Debye temperature and minimum direct gap of crystals that contain sodium

For 8 crystals that contain sodium, the table reports the Debye temperature and minimum direct gap. These are calculated values: SIESTA was used with WC throughout.

| crystal | structure | elastic Debye temperature (K) | minimum direct gap (eV) |
|---|---|---|---|
| Na4HgSb2 | R-3m | 156.70 | 0.91 |
| NaLiCu2Se2 | P4mm | 257.11 | 0.37 |
| Na2YTe2F | Cmmm | 243.63 | 1.18 |
| NaH | rock salt | 516.04 | 4.60 |
| KNa2Cl3 | Immm | 268.57 | 4.98 |
| Na4HgAs2 | R-3m | 189.56 | 0.71 |
| NaSbSe2 | R-3m | 242.49 | 0.95 |
| NaYS2 | R-3m | 365.74 | 2.95 |

NaH has the highest Debye temperature in this set, 516.04 K, while Na4HgSb2 has the lowest, 156.70 K. As a general tendency, the Debye temperature is higher where the minimum direct gap is larger. Not every pair follows the trend. Na4HgSb2, whose minimum direct gap is larger than that of NaLiCu2Se2 (0.91 eV versus 0.37 eV), has a Debye temperature of 156.70 K, which is lower than the 257.11 K found for NaLiCu2Se2.